Table of change in volume per atom and distance to the site's neighbours for tin-doped crystals that contain arsenic

The table below lists the change in volume per atom and distance to the site's neighbours of 11 tin-doped crystals that contain arsenic, calculated with MACE-MPA-0+D3(BJ) in MACE.

```
crystal       crystal structure                      defect  change in volume (%)  mean distance to neighbours (Å)
GaIn3As4                    R3m  Sn-doped, cell of 32 atoms                  1.22                             2.66
Al4Sb2AsP                    Pm  Sn-doped, cell of 32 atoms                  0.31                             2.63
Al3SbAs2                   P3m1  Sn-doped, cell of 24 atoms                  0.28                             2.63
Ga4As3P                    P3m1  Sn-doped, cell of 32 atoms                  1.02                             2.57
B3SbAs2                    P3m1  Sn-doped, cell of 24 atoms                  1.77                             2.23
MgSiAs2                   I-42d  Sn-doped, cell of 32 atoms                  2.08                             2.61
Al4SbAs2P                  P3m1  Sn-doped, cell of 32 atoms                  2.54                             2.62
GaAlAs2                     R3m  Sn-doped, cell of 28 atoms                  1.92                             2.62
Al3Ga3Sb4As2                 Cm  Sn-doped, cell of 24 atoms                  0.22                             2.63
Al7As5P2                    R3m  Sn-doped, cell of 56 atoms                  0.28                             2.60
Ga3In2As4P                  R3m  Sn-doped, cell of 30 atoms                  1.58                             2.64
```

The change in volume per atom ranges from 0.22 % for Sn-doped Al3Ga3Sb4As2 up to 2.54 % for Sn-doped Al4SbAs2P. No clear link between the change in volume per atom and the distance to the site's neighbours shows up in these results.